## Calculated volume per atom, band gap and formation energy across crystals of space group Ima2

The volume per atom, band gap and formation energy of 9 crystals of space group Ima2 fill the table below. None of these numbers is measured. The unnamed code computes them all with r2SCAN.

```
crystal   volume per atom (Å³)  band gap (eV)  formation energy (eV/atom)
TiPbN2                   15.97           2.15                      −0.769
InTlTeSe                 31.62           0.97                      −0.572
Ca2In2O5                 14.17           1.52                      −2.376
HfMoSi                   16.29           0.00                      −0.564
InCuSe2                  24.56           0.00                      −0.527
Ba2In2O5                 17.03           1.40                      −2.318
PbSeS                    25.56           0.20                      −0.407
AlCuSn                   17.26           0.00                       0.057
Sr2In2O5                 15.60           1.47                      −2.361
```

The table shows an opposing tendency: a larger band gap usually goes with a lower formation energy. Compare TiPbN2 with Sr2In2O5. The band gap is larger for TiPbN2, 2.15 eV against 1.47 eV, and still the formation energy of TiPbN2 is higher: −0.769 eV/atom against −2.361 eV/atom. Among the crystals, 3 contain oxygen. Their mean band gap is 1.46 eV, against 0.55 eV for all the others.